**Effective hole mass, minimum optical phonon frequency and density of crystals of space group P4/mmm**

The table below holds the effective hole mass, minimum optical phonon frequency and density for 11 crystals of space group P4/mmm. All values are computed with r2SCAN in the unnamed code.

| crystal | hole mass (mₑ) | min. optical phonon at Γ (cm⁻¹) | density (g/cm³) |
|---|---|---|---|
| KLaHf2S6 | 0.720 | −94 | 4.992 |
| BaYSe2F | 0.474 | 47 | 4.923 |
| LaLu2YO6 | 0.907 | −247 | 7.595 |
| LaSc2S4Cl | 0.625 | 49 | 2.841 |
| Ba3ZrSn2O9 | 1.822 | 80 | 6.817 |
| InSb2BrO4 | 0.768 | 56 | 6.581 |
| Ba2TaGaO6 | 1.479 | 87 | 7.775 |
| Sr6SeCN2 | 0.234 | −161 | 4.240 |
| KLaHf2Se6 | 0.537 | −81 | 6.025 |
| Sr6CSN2 | 0.251 | −161 | 3.978 |
| ScAlN2 | 0.326 | 157 | 4.146 |

As a rule, the density is higher where the effective hole mass is larger, though not in every case. Compare LaSc2S4Cl with Sr6SeCN2. With 0.625 mₑ against 0.234 mₑ, LaSc2S4Cl has a larger effective hole mass, yet its density of 2.841 g/cm³ is lower than the 4.240 g/cm³ of Sr6SeCN2. In this table, a negative frequency stands for an imaginary one. An imaginary frequency means that the structure is not stable in this form.